Below are the density, mean nearest-neighbour distance and formation energy of 13 crystals of space group Fd-3m. All values were calculated with PBEsol using VASP.

```
crystal	density (g/cm³)	mean nearest-neighbour distance (Å)	formation energy (eV/atom)
SiO2	1.94	1.610	-2.8737
Y2Mn2O7	5.55	1.967	-2.7287
NaTaO3	5.93	2.109	-2.6296
Ta2Pb2O7	9.63	2.086	-2.3283
Ta2Mn2O7	7.26	2.028	-2.2532
V2Cd2O7	5.96	1.938	-1.9254
Mn3O4	5.18	1.987	-1.6092
Cd2Sb2O7	7.00	2.051	-1.4404
CsTe2O6	5.63	2.119	-1.3101
Nb2CN	8.14	2.190	-0.9598
NbVC2	7.04	2.125	-0.5439
Pb2SeS	8.07	2.982	-0.5435
LiSbTe2	5.83	2.993	-0.4460
```

On the whole, the formation energy follows the mean nearest-neighbour distance upward, although some crystals may not fit the trend. The trend does not hold for NaTaO3 compared with Mn3O4. With 2.109 Å against 1.987 Å, NaTaO3 has the larger mean nearest-neighbour distance, but its formation energy of -2.6296 eV/atom is lower than that of Mn3O4, which is -1.6092 eV/atom.